**Comparing lattice parameter a, density of states near the Fermi level and Fermi velocity across crystals with the rock-salt structure**

The lattice parameter a, density of states near the Fermi level and Fermi velocity shown below were not measured but calculated, with TPSS in VASP, for 12 crystals with the rock-salt structure.

| crystal | a (Å) | DOS within 0.2 eV of the Fermi level (states/eV per atom) | mean Fermi velocity (×10⁵ m/s) |
|---|---|---|---|
| TaN | 4.4158 | 0.418 | 9.522 |
| TaC | 4.4729 | 0.315 | 9.592 |
| TaB | 4.5829 | 0.184 | 6.248 |
| YO | 4.7985 | 0.396 | 8.641 |
| TiP | 4.9765 | 0.652 | 5.133 |
| GaP | 5.1335 | 0.539 | 8.039 |
| ScS | 5.2112 | 0.521 | 7.380 |
| ZrSe | 5.4769 | 0.780 | 6.657 |
| YS | 5.5213 | 0.450 | 8.790 |
| YSe | 5.7588 | 0.502 | 8.330 |
| TbSe | 5.8201 | 3.671 | 0.829 |
| LaSe | 6.0944 | 0.605 | 6.834 |

The density of states near the Fermi level and the lattice parameter a generally go up together here: where the density of states near the Fermi level is higher, the lattice parameter a is usually larger too. An exception can be found in TiP and YS. With 0.652 states/eV per atom, TiP has a higher density of states near the Fermi level than YS with 0.450 states/eV per atom, yet its lattice parameter a (4.9765 Å) is smaller than the lattice parameter a of YS (5.5213 Å). Going down a group of the periodic table, the lattice parameter a grows steadily in the series YO 4.7985 Å, YS 5.5213 Å, YSe 5.7588 Å.